For 10 crystals that contain iron we ran PET-OMat-S calculations in UPET. The table shows the resulting Poisson's ratio, volume per atom and elastic constant C11.

| crystal | Poisson's ratio | volume per atom (Å³) | C11 (GPa) |
|---|---|---|---|
| MnFeTe2 (P-3m1) | 0.2007 | 19.4 | 106.1 |
| GdFe2Ge2 (I4/mmm) | 0.2871 | 16.5 | 184.7 |
| Ti6FeTeS (P-6) | 0.3149 | 16.0 | 196.6 |
| Mn3Fe2Pt3 (P-4m2) | 0.2072 | 13.7 | 165.2 |
| FeNi3Pt4 (P4mm) | 0.2755 | 13.3 | 234.6 |
| LaSc2FeO6 (R3) | 0.3191 | 12.7 | 256.3 |
| FeNi (P4/mmm) | 0.2872 | 11.2 | 327.0 |
| Fe2Co5Ni (P4/mmm) | 0.3393 | 11.1 | 295.4 |
| MnFe2Si (Heusler) | 0.2976 | 10.9 | 384.3 |
| Ti2FeNiO6 (R3) | 0.3318 | 10.6 | 289.3 |

Crystals with a larger volume per atom tend to have a lower Poisson's ratio, though not in every case. An example that breaks the pattern: GdFe2Ge2 (volume per atom 16.5 Å³, Poisson's ratio 0.2871) and Mn3Fe2Pt3 (volume per atom 13.7 Å³, Poisson's ratio 0.2072). Although the volume per atom of GdFe2Ge2 is larger, its Poisson's ratio is higher. The 3 crystals that contain manganese have a mean Poisson's ratio of 0.2352. For the others the mean is 0.3078.